Below are 18 point defects in crystals that contain zinc with their maximum shift of a host atom and gap between filled and empty levels. All values are calculated: PBEsol, run in VASP.

| crystal | crystal structure | defect | max. shift of a host atom (Å) | gap between filled and empty levels (eV) |
|---|---|---|---|---|
| Mg3ZnS3O | Amm2 | Mg-on-Zn antisite, cell of 32 atoms | 0.08 | 2.201 |
| Mg3Zn2O5 | C2/m | O vacancy (next to 2 Mg and 4 Zn), cell of 29 atoms | 0.14 | 1.982 |
| Zn3Cd2S5 | R3m | S vacancy (site 1 of 5), cell of 29 atoms | 0.52 | 1.606 |
| MgZn2CdO4 | Pm | Mg interstitial, cell of 33 atoms | 1.15 | 1.087 |
| Zn2Cd2SeS3 | P3m1 | S-on-Se antisite, cell of 32 atoms | 0.14 | 0.856 |
| Zn5CdO6 | R3 | O vacancy (site 1 of 4), cell of 23 atoms | 0.24 | 0.836 |
| ZnCd3Se2S2 | R3m | Zn-on-Cd antisite (site 1 of 3), cell of 32 atoms | 0.15 | 0.668 |
| MgZnGe2O6 | R3 | Zn-on-Ge antisite (site 2 of 2), cell of 40 atoms | 0.15 | 0.178 |
| Zn3CdO4 | P3m1 | Cd-on-Zn antisite (site 2 of 3), cell of 32 atoms | 0.20 | 0.035 |
| ZnGeN2 | P3m1 | Zn-on-Ge antisite, cell of 36 atoms | 0.12 | 0.000 |
| ZnSiN2 | R3m | Si-on-N antisite (next to 3 Si and 1 Zn), cell of 28 atoms | 0.38 | 0.000 |
| Zn4Cd2Te3Se3 | P3m1 | Zn vacancy (site 1 of 4), cell of 35 atoms | 0.26 | 0.000 |
| KZnBi | P4/nmm | Bi-on-Zn antisite, cell of 24 atoms | 0.22 | 0.000 |
| Mg6ZnO7 | C2/m | Mg vacancy (site 2 of 3), cell of 41 atoms | 0.17 | 0.000 |
| ZnGeP2 | I-42d | Cu interstitial, cell of 33 atoms | 0.09 | 0.000 |
| MgZnTe2 | P3m1 | Mg vacancy, cell of 35 atoms | 0.34 | 0.000 |
| MgZn3O4 | P3m1 | Li interstitial, cell of 33 atoms | 0.13 | 0.000 |
| ZnAlGaO4 | Imma | Al vacancy, cell of 27 atoms | 0.24 | 0.000 |

The maximum shift of a host atom is largest for the Mg interstitial in MgZn2CdO4, with 1.15 Å, and smallest for the Mg-on-Zn antisite in Mg3ZnS3O, with 0.08 Å. The gap between filled and empty levels and the maximum shift of a host atom show no clear connection here.